The table below gives the volume per atom, minimum optical phonon frequency and density of 13 crystals of three elements, calculated with PET-MAD-S 1.6 in UPET 0.3.1.

| crystal | structure | volume per atom (Å³) | min. optical phonon at Γ (cm⁻¹) | density (g/cm³) |
|---|---|---|---|---|
| Zn5Cd2Te7 | R3m | 30.3 | 20 | 5.650 |
| GeSn4C | Cm | 25.6 | 51 | 6.054 |
| Zn3Te2Se | C2/m | 22.0 | -73 | 6.662 |
| Zn4TeS3 | Cm | 21.7 | 56 | 4.636 |
| CuInS2 | P3m1 | 21.2 | 38 | 4.739 |
| LaPd2Si2 | I4/mmm | 18.2 | 102 | 7.453 |
| ZrTiSi2 | Pmc2_1 | 16.4 | 144 | 4.954 |
| ZrTiSi2 | Cmmm | 16.3 | 47 | 4.976 |
| ScIn5N6 | Cm | 15.4 | 84 | 6.314 |
| TiWC | R3m | 12.5 | 195 | 10.793 |
| Zr2Ta3C5 | I4/mmm | 11.9 | 77 | 10.985 |
| TiWO4 | Pmma | 11.3 | -56 | 7.254 |
| CdSiB4 | Pmmm | 10.2 | -193 | 5.001 |

In this table there is no clear relation between density and minimum optical phonon frequency. Take ZrTiSi2 (Cmmm) and CdSiB4. Their densities are close, 4.976 g/cm³ and 5.001 g/cm³, while their minimum optical phonon frequencies are clearly apart, 47 cm⁻¹ and -193 cm⁻¹. The 3 crystals that contain carbon have a mean minimum optical phonon frequency of 108 cm⁻¹. For the others the mean is 17 cm⁻¹. The minimum optical phonon frequency runs from -193 cm⁻¹ for CdSiB4 up to 195 cm⁻¹ for TiWC.

Read the negative entries in this phonon table as imaginary frequencies. Where one appears, the structure as given is not stable.